The table lists the densities of states near the Fermi level of 9 crystals of three elements, calculated with MS2 in GPAW 26.7.0. Structures come from an earlier relaxation with PBE. The mean atomic mass column is derived from the formula, not computed.

| crystal | structure | DOS within 0.2 eV of the Fermi level (states/eV per atom) | mean atomic mass (u) |
|---|---|---|---|
| ZrPtGe2 | Pmn2_1 | 0.40 | 107.9 |
| Al3GaAu2 | Pmmm | 0.39 | 90.8 |
| TiInAs2 | P3m1 | 0.37 | 78.1 |
| Al2CuIr | P4/mmm | 0.27 | 77.4 |
| NiRuGe2 | P4/mmm | 0.50 | 76.3 |
| Ga2SbP | P3m1 | 0.03 | 73.0 |
| LaNi2P2 | I4/mmm | 0.38 | 63.6 |
| Al4CuPt | I422 | 0.38 | 61.1 |
| TiVC2 | R-3m | 0.41 | 30.7 |

Of all entries, NiRuGe2 has the highest density of states near the Fermi level (0.50 states/eV per atom) and Ga2SbP the lowest density of states near the Fermi level (0.03 states/eV per atom). In this table, mean atomic mass and density of states near the Fermi level show no clear relation. The mean atomic mass of Al2CuIr and of NiRuGe2 is almost equal, 77.4 u and 76.3 u, yet the density of states near the Fermi level differs clearly, 0.27 states/eV per atom against 0.50 states/eV per atom.